The table lists the maximum atomic spin moment, degree of spin polarisation near the Fermi level and density of states near the Fermi level of 8 crystals that contain iron. All values were calculated with PBEsol in VASP 6.6.1.

| crystal | max. spin moment of an atom (μB) | degree of spin polarisation (%) | DOS within 0.2 eV of the Fermi level (states/eV per atom) |
|---|---|---|---|
| SrFe2Bi2 (I4/mmm) | 2.50 | 3.1 | 0.5 |
| MnGaFeCo (F-43m) | 2.44 | 90.0 | 1.0 |
| FeCoPt2B2 (Fmm2) | 2.27 | 40.9 | 0.7 |
| VFe4 (Fmmm) | 2.25 | 33.4 | 0.8 |
| Fe3Ni (I4/mmm) | 1.79 | 28.7 | 1.2 |
| CrFeGe (P-62m) | 1.78 | 65.9 | 0.9 |
| MnFe2PtB4 (Pm) | 1.39 | 71.8 | 0.6 |
| V2Ga2Fe3Co (R3m) | 0.41 | 67.3 | 0.7 |

The table shows no clear relation between the degree of spin polarisation near the Fermi level and the density of states near the Fermi level. At 1.2 states/eV per atom, the density of states near the Fermi level of Fe3Ni is the highest in the set. At 0.5 states/eV per atom, that of SrFe2Bi2 is the lowest.